# Calculated bulk modulus and density of crystals that contain thorium

For 9 crystals that contain thorium, I computed the bulk modulus and density with the unnamed code at the r2SCAN level, and the results are collected in the following table.

| crystal | structure | bulk modulus (GPa) | density (g/cm³) |
|---|---|---|---|
| ThLaRu6B4 | P6/mmm | 231.50 | 10.4 |
| ThMg2 | cubic Laves | 51.51 | 6.0 |
| ThAl4C4 | I4/m | 172.44 | 5.7 |
| ThRu2 | cubic Laves | 182.58 | 13.0 |
| ThWB4 | Cmmm | 235.50 | 11.2 |
| ThOs2 | cubic Laves | 222.97 | 17.9 |
| ThY3 | Cu3Au type | 40.80 | 6.3 |
| ThSe | rock salt | 106.63 | 9.8 |
| Th2BrN2Cl | P2_1/m | 66.09 | 8.2 |

Among these crystals, the bulk modulus reaches its maximum of 235.50 GPa for ThWB4 and its minimum of 40.80 GPa for ThY3. Where one crystal has a higher bulk modulus than another, its density is in most cases higher too. The tendency does not hold for ThLaRu6B4 and ThRu2. The bulk modulus is 231.50 GPa for ThLaRu6B4 and 182.58 GPa for ThRu2, so it is higher for ThLaRu6B4, whereas the density of ThLaRu6B4 (10.4 g/cm³) is lower than that of ThRu2 (13.0 g/cm³).